Minimum direct gaps of crystals of two elements

For 11 crystals of two elements I have computed the minimum direct gaps with G0W0@PBEsol, using VASP 6.6.1. The results are collected in the table below. The geometries come from an earlier relaxation with PBEsol. The mean atomic mass is derived from the formula of each crystal and not from the calculations.

| crystal | mean atomic mass (u) | minimum direct gap (eV) |
|---|---|---|
| LiF (wurtzite) | 13 | 12.0 |
| AlF3 (R-3c) | 21 | 12.5 |
| CaF2 (fluorite) | 26 | 11.0 |
| TiO2 (P2_1/c) | 27 | 3.7 |
| GaF3 (R-3c) | 32 | 9.0 |
| SrC2 (C2/c) | 37 | 4.3 |
| InF3 (R-3c) | 43 | 7.5 |
| SiGe2 (Imm2) | 58 | 1.5 |
| Na2Te (antifluorite) | 58 | 3.4 |
| IrF3 (R-3c) | 62 | 2.6 |
| LiI (wurtzite) | 67 | 6.5 |

The minimum direct gap ranges from 1.5 eV for SiGe2 to 12.5 eV for AlF3. By and large, mean atomic mass and minimum direct gap run against each other in this table.

Consider InF3 and TiO2. The mean atomic mass is 43 u for InF3 and 27 u for TiO2, so InF3 has the higher mean atomic mass. Its minimum direct gap, however, is larger: 7.5 eV, as against 3.7 eV. The series AlF3 12.5 eV, GaF3 9.0 eV, InF3 7.5 eV differs in a single element, taken from successive rows of one group, and the minimum direct gap drops steadily along it.